Calculated Young's modulus, volume per atom, phonon-limited resistivity at 300 K and density of states near the Fermi level: crystals that contain titanium

Calculated Young's modulus, volume per atom, phonon-limited resistivity at 300 K and density of states near the Fermi level are given here for 9 crystals that contain titanium. The method is PBEsol, and the program is the unnamed code.

```
crystal    structure  Young's modulus (GPa)  volume per atom (Å³)  resistivity from phonons at 300 K (μΩ cm)  DOS within 0.2 eV of the Fermi level (states/eV per atom)
TiMo3N4        P-6m2                 565.08                 9.711                                      35.91                                                       0.45
TiNb3N4         Pmm2                 497.77                10.163                                      24.20                                                       0.37
TiNbCN        I4_1md                 499.40                10.217                                      19.54                                                       0.34
HfTi3C4       P4/mmm                 451.65                10.543                                      18.37                                                       0.15
Ti4CN2         I-4m2                 324.46                10.775                                      38.38                                                       0.66
TiRh7          Fm-3m                 413.88                13.590                                       7.93                                                       0.85
TiPt3     Cu3Au type                 324.53                14.824                                      13.63                                                       0.42
Ti2Al5W       P4/mmm                 178.64                15.356                                      33.20                                                       0.53
Zr2TiSi2      P4/mbm                 241.69                17.249                                      44.14                                                       0.99
```

Of the crystals in the table, TiMo3N4 has the highest Young's modulus, at 565.08 GPa. The lowest Young's modulus belongs to Ti2Al5W, at 178.64 GPa. In most pairs of crystals, the one with the larger volume per atom has the lower Young's modulus. The tendency fails for TiNbCN and TiNb3N4. The volume per atom is 10.217 Å³ for TiNbCN and 10.163 Å³ for TiNb3N4. The Young's modulus is 499.40 GPa for TiNbCN and 497.77 GPa for TiNb3N4, so that of TiNbCN is higher. The mean Young's modulus is 471.68 GPa for crystals that contain nitrogen. There are 4 of them. The remaining crystals average 322.08 GPa.